# Crystals of space group Pm-3m and their calculated volume per atom and longitudinal speed of sound

The volume per atom and longitudinal speed of sound of the 14 crystals of space group Pm-3m in the following table are calculated values, obtained with SevenNet-l3i5 as implemented in SevenNet 0.13.0.

```
crystal  volume per atom (Å³)  longitudinal speed of sound (km/s)
Mg3ZnO4                 9.791                                 8.0
LaB6                   10.251                                 7.8
CeZr3O8                11.906                                 7.3
Ce3ZrO8                13.021                                 6.5
VMn3N                  10.169                                 6.3
InFe3C                 11.535                                 6.2
YTi3N                  16.437                                 5.0
W3SnC                  15.292                                 4.5
Se                     22.611                                 3.9
La3ScO                 26.431                                 3.8
La3GaO                 25.711                                 3.6
La3ZrO                 26.273                                 3.6
La3YO                  28.168                                 3.5
La3SnO                 26.050                                 3.4
```

Among the entries, La3YO has the largest volume per atom at 28.168 Å³, while Mg3ZnO4 has the smallest, at 9.791 Å³. There is a general tendency for the longitudinal speed of sound to be lower in crystals whose volume per atom is larger. CeZr3O8 and VMn3N go against this: CeZr3O8 has the larger volume per atom of the two (11.906 Å³ against 10.169 Å³), yet its longitudinal speed of sound is higher (7.3 km/s against 6.3 km/s).